The table lists the volumes per atom of 10 crystals of space group P-4m2, calculated with SevenNet-l3i5+D3(BJ) in SevenNet. The mean atomic mass follows directly from each formula.

```
crystal  mean atomic mass (u)  volume per atom (Å³)
ScTaO4                  48.32                 10.50
MgZnO2                  30.42                 12.04
Zn2SeS                  60.45                 21.10
SiGeS4                  38.16                 21.55
SiPbS4                  60.59                 22.82
GaAlAs2                 61.64                 22.96
SiSnS4                  45.84                 23.09
Ga2SbAs                 84.03                 25.56
GaInSb2                107.02                 31.49
MgHgI4                 122.08                 39.70
```

The volume per atom is largest for MgHgI4 and smallest for ScTaO4, at 39.70 Å³ and 10.50 Å³. A larger volume per atom tends to go with a higher mean atomic mass. Against this tendency, SiGeS4 has a larger volume per atom than ScTaO4 (21.55 Å³ against 10.50 Å³) and yet a lower mean atomic mass (38.16 u against 48.32 u). The series SiGeS4 21.55 Å³, SiSnS4 23.09 Å³, SiPbS4 22.82 Å³ replaces one element by the next in its group, yet the volume per atom follows no single direction.